Table of films with (101) faces with their computed maximum atomic spin moment, density of states near the Fermi level, work function and surface energy

Let's start with the table. It holds the maximum atomic spin moment, density of states near the Fermi level, work function and surface energy of 8 films with (101) faces, all computed with PBE in SIESTA.

\begin{tabular}{lrrrrrr}
\hline
crystal & crystal structure & film & max. spin moment of an atom (μB) & DOS within 0.2 eV of the Fermi level (states/eV per atom) & work function (eV) & surface energy (J/m²) \\
\hline
CrSb2(101) & I4/mcm & 8.6 Å & 3.3 & 0.8 & 4.254 & 0.62 \\
KNi2S2(101) & I4/mmm & 7.3 Å & 0.6 & 0.9 & 4.027 & 0.44 \\
CaCo2As2(101) & I4/mmm & 3.7 Å & 0.0 & 0.7 & 4.406 & 1.06 \\
FeNi(101) & P4/mmm & 4.1 Å & 2.8 & 1.1 & 4.502 & 2.52 \\
LaMn2Si2(101) & I4/mmm & 3.8 Å & 3.1 & 0.9 & 4.452 & 1.79 \\
CsMn2P2(101) & I4/mmm & 11.1 Å & 3.2 & 0.5 & 3.350 & 0.81 \\
NiPt(101) & P4/mmm & 4.3 Å & 0.8 & 1.8 & 5.127 & 1.99 \\
CuRh2(101) & I4/mcm & 5.5 Å & 0.2 & 1.8 & 4.656 & 1.80 \\
\hline
\end{tabular}

If you sort by work function, the density of states near the Fermi level tends to climb along with it. It is a tendency, not a strict rule. One pair that breaks the pattern is CaCo2As2(101) and KNi2S2(101). The work function of CaCo2As2(101) is 4.406 eV and that of KNi2S2(101) is 4.027 eV, yet the density of states near the Fermi level of CaCo2As2(101), 0.7 states/eV per atom, is lower than the 0.9 states/eV per atom of KNi2S2(101).